The workflow computed exciton binding energy and energy of the first bright exciton for 12 crystals that contain magnesium. It used HSE06+BSE as the method and VASP 6.6.1 as the program. The results are collected in the following table. The structures used here come from a prior relaxation with HSE06. The chemical formula alone gives the mean atomic mass. It is listed for reference, not as a calculated result.

| crystal | mean atomic mass (u) | binding energy of the lowest direct exciton (eV) | first bright exciton (eV) |
|---|---|---|---|
| MgHfO3 (R-3) | 50.16 | 0.997 | 5.9 |
| MgWO4 (P2/c) | 45.36 | 1.281 | 3.9 |
| Mg2HfTiO6 (R3) | 37.10 | 1.238 | 4.5 |
| MgZr2O5 (Cmcm) | 35.84 | 0.869 | 5.5 |
| MgZrO3 (R-3) | 32.71 | 1.139 | 5.2 |
| Mg5CdO6 (P-6m2) | 27.49 | 0.689 | 2.6 |
| MgTiO3 (R-3) | 24.03 | 0.957 | 4.4 |
| Mg5ZnO6 (P-6m2) | 23.57 | 0.812 | 3.8 |
| MgO (wurtzite) | 20.15 | 0.669 | 4.5 |
| MgSiO3 (Cmcm) | 20.08 | 0.508 | 6.6 |
| Mg2C3 (Pnnm) | 16.93 | 0.680 | 3.0 |
| MgCN2 (I-42d) | 16.08 | 1.410 | 4.5 |

Of all crystals in the table, MgSiO3 has the highest energy of the first bright exciton, with 6.6 eV. Mg5CdO6 has the lowest, with 2.6 eV. No clear tendency links the mean atomic mass to the energy of the first bright exciton in these data. MgO and MgSiO3 stand close together in mean atomic mass, at 20.15 u and 20.08 u. In energy of the first bright exciton they are clearly apart, at 4.5 eV and 6.6 eV.